Computed maximum gap near the Fermi level, substitution energy and distance to the site's neighbours across point defects in crystals that contain barium

This table covers 8 point defects in crystals that contain barium. Their maximum gap near the Fermi level, substitution energy and distance to the site's neighbours come from PBEsol calculations run in Quantum ESPRESSO.

| crystal | crystal structure | defect | max. gap near the Fermi level (eV) | substitution energy (eV) | mean distance to neighbours (Å) |
|---|---|---|---|---|---|
| BaH2 | Pnma | La-doped, cell of 24 atoms | 2.312 | 0.407 | 2.484 |
| BaZrO3 | I4/mcm | F-doped, cell of 30 atoms | 3.214 | 0.598 | 2.241 |
| Ba3SrNb2O9 | P-3m1 | Ca-doped, cell of 30 atoms | 2.933 | 0.958 | 2.876 |
| BaSr2Hf3O9 | P4/mmm | F-doped, cell of 30 atoms | 3.776 | 1.484 | 2.237 |
| BaZrP2O8 | P-3m1 | Si-doped, cell of 36 atoms | 3.956 | 1.535 | 1.627 |
| BaTiO3 | R3m | V-doped, +1% biaxial strain in the (0001) plane, cell of 35 atoms | 1.610 | 2.516 | 1.857 |
| BaSrTi2O6 | I4mm | N-doped, cell of 30 atoms | 1.010 | 5.165 | 1.941 |
| BaLiF3 | cubic perovskite | Zn-doped, cell of 40 atoms | 6.369 | 5.863 | 2.021 |

Of all entries, Ca-doped Ba3SrNb2O9 reaches the largest distance to the site's neighbours (2.876 Å) and Si-doped BaZrP2O8 the smallest (1.627 Å). Crystals with a higher substitution energy mostly have a smaller distance to the site's neighbours. Zn-doped BaLiF3 and Si-doped BaZrP2O8 run against this tendency: Zn-doped BaLiF3 has the higher substitution energy (5.863 eV against 1.535 eV), yet its distance to the site's neighbours is larger, 2.021 Å against 1.627 Å.

The defects carry no charge, and the energies assume exchange of atoms with the pure elements.